# Calculated Debye temperature, bulk modulus and shear modulus of crystals of four elements

Using UPET with PET-MAD-S 1.6, I calculated the Debye temperature, bulk modulus and shear modulus of 7 crystals of four elements, and these are the values. The mean atomic mass is not a calculated result but follows from the formula.

| crystal | structure | mean atomic mass (u) | elastic Debye temperature (K) | bulk modulus (GPa) | shear modulus (GPa) |
|---|---|---|---|---|---|
| Tl2BiSbTe4 | C2/m | 156.24 | 140.75 | 28 | 14.28 |
| Cu2HgSnTe4 | I-4 | 119.60 | 173.22 | 47 | 17.10 |
| Mg2Cd4HgSe7 | R3m | 89.40 | 189.95 | 48 | 15.69 |
| SrLa2P2Cl2 | Cc | 71.18 | 243.34 | 41 | 21.27 |
| ScAlIn2N4 | Cm | 44.70 | 476.89 | 153 | 63.19 |
| Al2GaAsP2 | I-4m2 | 43.43 | 436.40 | 74 | 45.46 |
| ScAl2InN4 | I-4 | 33.72 | 605.87 | 171 | 80.05 |

At the top of the range in bulk modulus is ScAl2InN4 with 171 GPa, at the bottom Tl2BiSbTe4 with 28 GPa. In general, where the Debye temperature is higher, the bulk modulus tends to be higher too. SrLa2P2Cl2 and Cu2HgSnTe4 go against this. SrLa2P2Cl2 has the higher Debye temperature of the two (243.34 K against 173.22 K), but its bulk modulus of 41 GPa is lower than the 47 GPa of Cu2HgSnTe4. The mean bulk modulus is 133 GPa for the 3 crystals that contain aluminium and 41 GPa for the remaining ones.